Density of states near the Fermi level and net spin moment per atom of crystals of space group P4/nmm that contain arsenic

This screening covered 11 crystals of space group P4/nmm that contain arsenic. Their density of states near the Fermi level and net spin moment per atom were computed with PBE in GPAW and are collected in the table. Keep in mind that the mean atomic mass is taken from the formula and is not an output of the calculations.

| crystal | DOS within 0.2 eV of the Fermi level (states/eV per atom) | mean atomic mass (u) | net moment per atom (μB) |
|---|---|---|---|
| LiMnAs | 0.460 | 45.60 | 0.5 |
| NaFeAs | 0.647 | 51.25 | 0.0 |
| Mn2As | 0.517 | 61.60 | 1.7 |
| Fe2As | 0.899 | 62.20 | 1.1 |
| YFeAsS | 0.555 | 62.93 | 0.5 |
| MnCuAs | 0.286 | 64.47 | 0.0 |
| InFeAsS | 0.676 | 69.41 | 0.8 |
| FeSbAsS | 0.613 | 71.15 | 0.5 |
| YMnAs2 | 0.420 | 73.42 | 0.5 |
| CeAsS | 1.860 | 82.37 | 0.2 |
| FeBiAsS | 0.543 | 92.95 | 0.5 |

- The density of states near the Fermi level ranges from 0.286 states/eV per atom for MnCuAs to 1.860 states/eV per atom for CeAsS.
- We see no consistent pattern linking density of states near the Fermi level to net spin moment per atom among these crystals.
- If we split the table into crystals that contain manganese and those that do not, the 4 in the first group have a mean density of states near the Fermi level of 0.421 states/eV per atom and the rest a mean of 0.828 states/eV per atom.